## Density, formation energy and volume per atom for a set of crystals that contain niobium

For this exercise we took 19 crystals that contain niobium and calculated their density, formation energy and volume per atom with r2SCAN, using VASP 6.6.1. The results are in the table.

| crystal | structure | density (g/cm³) | formation energy (eV/atom) | volume per atom (Å³) |
|---|---|---|---|---|
| NbSi | zinc blende | 4.223 | 0.87 | 23.79 |
| Nb2Ge2SnC | I-4m2 | 6.251 | 0.22 | 20.45 |
| NbGe2B | P3m1 | 6.020 | 0.22 | 17.17 |
| Nb12BiSb3 | Fm-3 | 9.439 | -0.28 | 18.57 |
| Ta3Nb3Al4 | Amm2 | 9.113 | -0.29 | 16.94 |
| Hf3NbSi8 | C222 | 7.581 | -0.49 | 15.57 |
| TaNbSe5 | C2/m | 5.569 | -0.50 | 28.49 |
| Ta5NbC6 | P-3m1 | 13.256 | -0.72 | 11.17 |
| Sc2TaNbRu4Si4 | Pm | 7.990 | -0.82 | 15.25 |
| Nb6As5P | C2 | 7.630 | -0.82 | 17.46 |
| NbCuBr2F | P2/m | 5.416 | -0.87 | 20.56 |
| Ti3TaNb2C6 | P2/m | 7.518 | -0.92 | 10.72 |
| Nb2CS | P6_3/mmc | 6.919 | -0.98 | 13.79 |
| TiTaNbCN2 | Pm | 8.822 | -1.07 | 11.35 |
| Zr3HfNbC3N2 | Imm2 | 8.276 | -1.40 | 12.22 |
| TiNb2N3 | I4/mmm | 7.362 | -1.43 | 10.36 |
| CsNaNb2O6 | P4/mmm | 5.527 | -2.63 | 13.15 |
| La2YNbO7 | Ama2 | 6.049 | -3.67 | 14.27 |
| La3Y3Nb2O14 | Pm | 5.897 | -3.69 | 13.99 |

Of all the crystals, TaNbSe5 had the largest volume per atom (28.49 Å³), while TiNb2N3 had the smallest (10.36 Å³). The formation energy and the volume per atom tended to move together. Crystals whose formation energy was higher mostly had a volume per atom that was larger. The trend did not hold for every pair. Ta5NbC6 had the higher formation energy (-0.72 eV/atom against -3.67 eV/atom), yet its volume per atom (11.17 Å³) was smaller than that of La2YNbO7 (14.27 Å³). It was also useful to average by group. For the 3 crystals that contain titanium, the mean volume per atom came to 10.81 Å³, compared with 17.05 Å³ for the remaining crystals. A calculation of this kind could not tell us whether all of these crystals can be made. Several of them exist only on paper.